The table lists 10 point defects in crystals that contain silicon with their gap between filled and empty levels and maximum atomic spin moment, all calculated with r2SCAN in VASP.

\begin{tabular}{lrrrr}
\hline
crystal & crystal structure & defect & gap between filled and empty levels (eV) & max. spin moment of an atom (μB) \\
\hline
Si2GeO6 & C2 & 12.5\% Ga & 0.056 & 0.20 \\
Ge2SiN4 & Cc & Si vacancy, cell of 27 atoms & 0.678 & 0.56 \\
Si3N4 & P6\_3/m & N vacancy (site 2 of 2), cell of 27 atoms & 0.000 & 0.11 \\
Si4GeSnC4 & I-4 & Ga-doped, cell of 40 atoms & 0.000 & 0.16 \\
SiO2 & I-42d & F-doped, cell of 24 atoms & 0.624 & 0.16 \\
La2Si2O7 & P2\_1/m & Cl-doped, cell of 44 atoms & 0.467 & 0.19 \\
SnSiO4 & P-42\_1m & In-doped, cell of 24 atoms & 0.000 & 0.16 \\
LiSiBO4 & I-4 & Ni-doped, cell of 35 atoms & 1.682 & 1.98 \\
HfSiO4 & I4\_1/amd & Zn-doped, cell of 48 atoms & 0.114 & 0.30 \\
Si3Sn3N8 & C2 & Al-doped, cell of 28 atoms & 0.000 & 0.13 \\
\hline
\end{tabular}

- Crystals with a larger maximum atomic spin moment mostly have a larger gap between filled and empty levels as well, though not in every case.
- One case against the tendency: Si2GeO6 with 12.5% Ga has a maximum atomic spin moment of 0.20 μB and F-doped SiO2 one of 0.16 μB, but the gap between filled and empty levels of Si2GeO6 with 12.5% Ga (0.056 eV) is smaller than that of F-doped SiO2 (0.624 eV).
- Taking only the 3 crystals that contain tin, the mean gap between filled and empty levels comes to 0.000 eV, against 0.517 eV for the remaining ones.